### Effective electron mass, refractive index, Debye temperature and Young's modulus of crystals that contain rubidium

This table covers 14 crystals that contain rubidium. For each, the effective electron mass, refractive index, Debye temperature and Young's modulus were computed with PBEsol. VASP was used.

\begin{tabular}{lrrrrr}
\hline
crystal & structure & electron mass (mₑ) & long-wavelength refractive index & elastic Debye temperature (K) & Young's modulus (GPa) \\
\hline
Rb3KCl4 & Pm-3m & 0.43 & 1.546 & 184.9 & 22 \\
RbZnF3 & cubic perovskite & 0.42 & 1.595 & 383.0 & 99 \\
Rb3NaBr4 & Pm-3m & 0.39 & 1.627 & 149.4 & 19 \\
Rb2Ca2BrCl5 & Cmmm & 0.41 & 1.659 & 221.6 & 31 \\
RbO & Immm & 0.66 & 1.665 & 202.1 & 29 \\
Rb4I3Br & Pm-3m & 0.34 & 1.671 & 115.4 & 14 \\
RbK3H4 & Pm-3m & 0.50 & 1.696 & 274.4 & 25 \\
Rb3KI4 & Pm-3m & 0.33 & 1.698 & 114.1 & 14 \\
Rb3AgCl4 & Pm-3m & 0.39 & 1.737 & 174.8 & 24 \\
Rb3AgBr4 & Pm-3m & 0.31 & 1.842 & 140.7 & 20 \\
CsRb2I3 & P-3m1 & 0.28 & 1.847 & 123.8 & 19 \\
RbKS & P4/nmm & 0.31 & 1.876 & 180.6 & 21 \\
RbNaS3 & Cmc2\_1 & 0.56 & 2.017 & 215.4 & 24 \\
RbScSe2 & R-3m & 0.61 & 2.596 & 268.6 & 66 \\
\hline
\end{tabular}

The effective electron mass ranges from 0.28 mₑ for CsRb2I3 to 0.66 mₑ for RbO. A tendency is seen between Debye temperature and effective electron mass. Where the Debye temperature is higher, the effective electron mass is mostly larger too. One exception is RbZnF3 compared with RbO: RbZnF3 has the higher Debye temperature of the two (383.0 K against 202.1 K), yet its effective electron mass is smaller (0.42 mₑ against 0.66 mₑ). The same kind of deviation is also seen when RbKS is compared with Rb4I3Br. A higher Debye temperature is computed for RbKS (180.6 K against 115.4 K). Even so, a smaller effective electron mass is computed for RbKS (0.31 mₑ) than for Rb4I3Br (0.34 mₑ). If only the 3 crystals that contain iodine are taken, the mean effective electron mass is 0.32 mₑ. For the others, the mean is 0.45 mₑ.